## Computed density, mean nearest-neighbour distance and lattice parameter c for crystals of space group C222 that contain iridium

Listed below are the density, mean nearest-neighbour distance and lattice parameter c of 8 crystals of space group C222 that contain iridium, as calculated in MACE 0.3.16 with MACE-MPA-0. Whereas the other quantities were calculated, the mean atomic mass is fixed by the chemical formula.

| crystal | mean atomic mass (u) | density (g/cm³) | mean nearest-neighbour distance (Å) | c (Å) |
|---|---|---|---|---|
| Al8Cu3Ir | 49.89 | 5.46 | 2.5563 | 8.50 |
| Al8Cu2PtIr | 60.85 | 6.53 | 2.5738 | 8.53 |
| Al8CoNiIr2 | 59.83 | 6.55 | 2.5013 | 8.31 |
| Al8NiCuIr2 | 60.21 | 6.60 | 2.5375 | 8.41 |
| Al8NiRhIr2 | 63.49 | 6.62 | 2.5207 | 8.36 |
| Al8NiAgIr2 | 63.90 | 6.74 | 2.5446 | 8.44 |
| Al8CuPtIr2 | 71.58 | 7.55 | 2.5789 | 8.44 |
| Hf2CoIr3Si4 | 110.49 | 12.20 | 2.4466 | 5.55 |

As a general tendency, rather than a rule, the crystals with a larger lattice parameter c are also those with a larger mean nearest-neighbour distance. The tendency does not hold for Al8Cu3Ir and Al8CuPtIr2. The lattice parameter c is 8.50 Å for Al8Cu3Ir and 8.44 Å for Al8CuPtIr2, but the mean nearest-neighbour distance of Al8Cu3Ir, 2.5563 Å, is smaller than the 2.5789 Å of Al8CuPtIr2. Among these crystals, the lattice parameter c is largest for Al8Cu2PtIr (8.53 Å) and smallest for Hf2CoIr3Si4 (5.55 Å).